# Calculated surface energy and mean nearest-neighbour distance for films with (10-10) faces that contain cobalt

We calculated the surface energy and mean nearest-neighbour distance of 8 films with (10-10) faces that contain cobalt with MEAM, using LAMMPS, and the results are collected in the table.

```json
[
  {"crystal": "FeCo8Ni3(10-10)", "crystal structure": "P-31m", "film": "11.1 Å", "surface energy (J/m²)": 2.11, "mean nearest-neighbour distance (Å)": 2.43},
  {"crystal": "CoPt(10-10)", "crystal structure": "R-3m", "film": "3.9 Å", "surface energy (J/m²)": 2.10, "mean nearest-neighbour distance (Å)": 2.51},
  {"crystal": "Co2Pd(10-10)", "crystal structure": "P6_3/mmc", "film": "7.2 Å", "surface energy (J/m²)": 1.98, "mean nearest-neighbour distance (Å)": 2.45},
  {"crystal": "Co(10-10)", "crystal structure": "P6_3/mmc", "film": "4.3 Å", "surface energy (J/m²)": 1.97, "mean nearest-neighbour distance (Å)": 2.42},
  {"crystal": "CoPd(10-10)", "crystal structure": "NiAs type", "film": "9.2 Å", "surface energy (J/m²)": 1.87, "mean nearest-neighbour distance (Å)": 2.58},
  {"crystal": "Co2Cu(10-10)", "crystal structure": "P-3m1", "film": "8.5 Å", "surface energy (J/m²)": 1.85, "mean nearest-neighbour distance (Å)": 2.45},
  {"crystal": "Al3CoNi2(10-10)", "crystal structure": "P-3m1", "film": "14.0 Å", "surface energy (J/m²)": 1.60, "mean nearest-neighbour distance (Å)": 2.41},
  {"crystal": "CoCu(10-10)", "crystal structure": "P-3m1", "film": "6.4 Å", "surface energy (J/m²)": 1.59, "mean nearest-neighbour distance (Å)": 2.46}
]
```

The mean nearest-neighbour distance spans from 2.41 Å for Al3CoNi2(10-10) up to 2.58 Å for CoPd(10-10). The mean nearest-neighbour distance and the surface energy do not appear to be connected in any evident way here.